### Numerical experiment: maximum atomic spin moments of crystals that contain arsenic

In this experiment 10 crystals that contain arsenic were calculated with r2SCAN in the unnamed code, and their maximum atomic spin moments are set out below. Structural relaxation preceded these calculations and was done with PBEsol. Mean atomic masses were obtained from the formulae rather than computed.

\begin{tabular}{lrr}
\hline
crystal & max. spin moment of an atom (μB) & mean atomic mass (u) \\
\hline
EuIn2As2 (P6\_3/mmc) & 6.838 & 106.3 \\
EuCd2As2 (P-3m1) & 6.834 & 105.3 \\
CeNiAs (P6\_3/mmc) & 0.802 & 91.2 \\
Eu3Zn6As4P2 (C2/m) & 6.786 & 80.7 \\
BaCr2As2 (I4/mmm) & 2.519 & 78.2 \\
Fe2SbAs (Amm2) & 2.141 & 77.1 \\
LaYCo4Cu4As4 (Pm) & 1.537 & 72.7 \\
VAsBr (Cmmm) & 1.952 & 68.6 \\
NbVAs2Cl2 (P2/m) & 1.878 & 60.8 \\
Cu2As2O7 (C2/m) & 0.709 & 35.4 \\
\hline
\end{tabular}

No crystal in the table exceeds EuIn2As2 in maximum atomic spin moment (6.838 μB), and none falls below Cu2As2O7 (0.709 μB). Sorting the table by mean atomic mass shows the maximum atomic spin moment increasing for the most part. A departure from this is found for CeNiAs and Fe2SbAs. Although the mean atomic mass of CeNiAs is higher (91.2 u versus 77.1 u), its maximum atomic spin moment is smaller (0.802 μB versus 2.141 μB). For the 3 crystals that contain europium, the mean maximum atomic spin moment comes to 6.819 μB. The remaining crystals average 1.648 μB.